Change in volume per atom and density of states near the Fermi level of point defects in crystals that contain nitrogen

We calculated the change in volume per atom and density of states near the Fermi level of 13 point defects in crystals that contain nitrogen with PBE, using VASP, and collected the results in the table below.

| crystal | crystal structure | defect | change in volume (%) | DOS within 0.4 eV of the Fermi level (states/eV per atom) |
|---|---|---|---|---|
| YSc5N6 | P-3m1 | 16.7% O | -0.321 | 0.15 |
| MoN | P6_3/mmc | 6.25% W | 0.122 | 0.44 |
| HfTi2NbN4 | P3m1 | Mo-doped, cell of 32 atoms | 0.130 | 0.42 |
| TaWN2 | Pmc2_1 | 12.5% C | 0.313 | 0.33 |
| Hf2TaNbN4 | P3m1 | Zr-doped, cell of 32 atoms | 0.752 | 0.29 |
| Al3Ga3PN5 | P3m1 | Ge-doped, cell of 36 atoms | 0.898 | 0.12 |
| Ti5Nb2C3N4 | R3m | 25% O | 0.942 | 0.38 |
| Hf2TiN3 | I4/mmm | Sn-doped, cell of 30 atoms | 1.025 | 0.37 |
| CrFeN2 | P3m1 | 5.56% S | 1.646 | 0.71 |
| Zr3HfN4 | Pmmm | 8.33% Bi | 2.450 | 0.31 |
| Ti3CN2 | P-3m1 | Zr-doped, cell of 24 atoms | 2.476 | 0.37 |
| ZrHfTiN3 | P3m1 | As-doped, cell of 24 atoms | 6.030 | 0.38 |
| TiTaNbN3 | P-6m2 | 25% Bi | 7.847 | 0.40 |

Knowing the density of states near the Fermi level of a crystal in this table says little about its change in volume per atom. The highest density of states near the Fermi level belongs to CrFeN2 with 5.56% S (0.71 states/eV per atom), the lowest density of states near the Fermi level to Ge-doped Al3Ga3PN5 (0.12 states/eV per atom).